### Table of band gaps for crystals of three elements

We calculated band gaps for 13 crystals of three elements. The method was PBE0@PBE. The program was GPAW. The results are listed below. The structures used here come from an earlier relaxation with r2SCAN. The mean atomic mass is derived from the formula, not from the calculations.

```
crystal	band gap (eV)	mean atomic mass (u)
YOF (R-3m)	7.6	41.3
Si3Ge3N8 (P31c)	5.9	29.6
BaZrO3 (I4/mcm)	5.7	55.3
CsMgBr3 (R-3m)	5.7	79.4
CsAlS2 (C2/c)	5.2	56.0
Pb2SO5 (C2/m)	5.0	65.8
LaSO (Cmce)	3.3	62.3
Rb2SnBr6 (Fm-3m)	3.1	85.5
TaAsO4 (P-4m2)	2.5	53.3
Rb3AuO (Pm-3m)	2.1	93.9
BiPSe4 (Cmcm)	1.8	92.6
Bi5Sb3Te12 (Pm)	1.6	147.1
Si3Ge5Sn2 (Imm2)	1.4	68.5
```

- The band gap ranges from 1.4 eV for Si3Ge5Sn2 to 7.6 eV for YOF.
- Where the band gap is larger, the mean atomic mass is usually lower.
- Compare CsMgBr3 with TaAsO4. The band gap of CsMgBr3, 5.7 eV, is larger than the 2.5 eV of TaAsO4. The mean atomic mass of CsMgBr3, 79.4 u, is higher than the 53.3 u of TaAsO4. This goes against the tendency.